Here we look at 9 films that contain gallium. For each one, r2SCAN calculations in the unnamed code gave the minimum direct gap, electron affinity and ionisation energy shown in the table.

| crystal | crystal structure | film | minimum direct gap (eV) | electron affinity (eV) | ionisation energy (eV) |
|---|---|---|---|---|---|
| Al2GaInSbAs3(010) | Cm | 4.2 Å | 2.087 | 3.6 | 5.537 |
| AlGa3PN3(010) | Cm | 5.0 Å | 1.713 | 3.8 | 5.530 |
| GaBi(110) | zinc blende | 9.0 Å | 0.384 | 3.9 | 4.195 |
| Ga5As3P2(11-20) | R3m | 7.9 Å | 1.879 | 4.0 | 5.362 |
| Al5Ga5In5Sb6As9(010) | – | 10 Å, Sb at the surface | 0.768 | 4.1 | 4.661 |
| LiGaTe2(11-20) | – | 11 Å, Te at the surface | 1.026 | 4.4 | 5.426 |
| Al2GaInN4(100) | I-4 | 6.8 Å | 0.692 | 4.6 | 5.053 |
| AlGa4As5(11-20) | R3m | 6.0 Å | 0.808 | 4.8 | 5.340 |
| AlGa3InP5(11-20) | R3m | 5.9 Å | 0.898 | 4.9 | 5.690 |

In most cases a crystal with a higher ionisation energy than another also has a larger minimum direct gap. Not every pair follows this. For AlGa3InP5(11-20) and Ga5As3P2(11-20) the ionisation energy is 5.690 eV and 5.362 eV, and the minimum direct gap is 0.898 eV and 1.879 eV, so AlGa3InP5(11-20) has the higher ionisation energy but the smaller minimum direct gap.